## Shear modulus, formation energy and Debye temperature of crystals that contain indium

Each row holds one of 13 crystals that contain indium, with its shear modulus, formation energy and Debye temperature as calculated by PBEsol in the unnamed code.

| crystal | structure | shear modulus (GPa) | formation energy (eV/atom) | elastic Debye temperature (K) |
|---|---|---|---|---|
| Sc4GaInN6 | Pm | 117 | -1.3261 | 680.2 |
| Sc3GaInN5 | Imm2 | 117 | -1.1892 | 664.7 |
| YScInN3 | P3m1 | 105 | -1.2090 | 578.3 |
| AlGa2InO6 | P-3m1 | 75 | -2.0450 | 543.6 |
| In3BN4 | P-43m | 80 | -0.0289 | 489.2 |
| Ga3In2N5 | R3m | 74 | -0.2716 | 475.7 |
| Hf3InN4 | Pm-3m | 117 | -1.2282 | 448.4 |
| LiInS2 | I-42d | 16 | -0.9557 | 256.0 |
| InAg6Sn | P-6m2 | 32 | -0.0562 | 225.8 |
| InCuSe2 | Ima2 | 21 | -0.3796 | 222.3 |
| InCuTe2 | I-42d | 21 | -0.2200 | 199.7 |
| AlInTe2 | I4/mcm | 19 | -0.3466 | 194.9 |
| GaInTe2 | I4/mcm | 18 | -0.2666 | 182.8 |

As a rule, though not without exceptions, the Debye temperature is higher where the shear modulus is higher. Compare Hf3InN4 with AlGa2InO6: Hf3InN4 has a higher shear modulus (117 GPa against 75 GPa), and still its Debye temperature is lower (448.4 K against 543.6 K).